# Crystals of space group P4mm that contain oxygen and their band gaps

Below you'll find 8 crystals of space group P4mm that contain oxygen with their band gaps. These are calculated values. The method was revTPSS, run in VASP. The crystal structures had been relaxed beforehand with rev-vdW-DF2, a different method from the one used here. Unlike the other columns, the mean atomic mass is fixed by the formula.

| crystal | band gap (eV) | mean atomic mass (u) |
|---|---|---|
| MgPb3O4 | 1.7 | 88.74 |
| MgPbO2 | 2.0 | 65.88 |
| MgSn3O4 | 1.1 | 55.55 |
| MgSnO2 | 1.5 | 43.75 |
| MgGe3O4 | 1.0 | 38.27 |
| MgCu3O4 | 0.0 | 34.87 |
| MgGeO2 | 1.2 | 32.23 |
| MgCuO2 | 0.0 | 29.96 |

Crystals with a larger band gap mostly have a higher mean atomic mass as well. It is a tendency, not a strict rule. Against this, MgGeO2 has a larger band gap than MgGe3O4 (1.2 eV against 1.0 eV). Its mean atomic mass, 32.23 u, is lower than that of MgGe3O4, 38.27 u. The series MgGeO2 1.2 eV, MgSnO2 1.5 eV, MgPbO2 2.0 eV changes only one element, down the periodic table. The band gap rises throughout.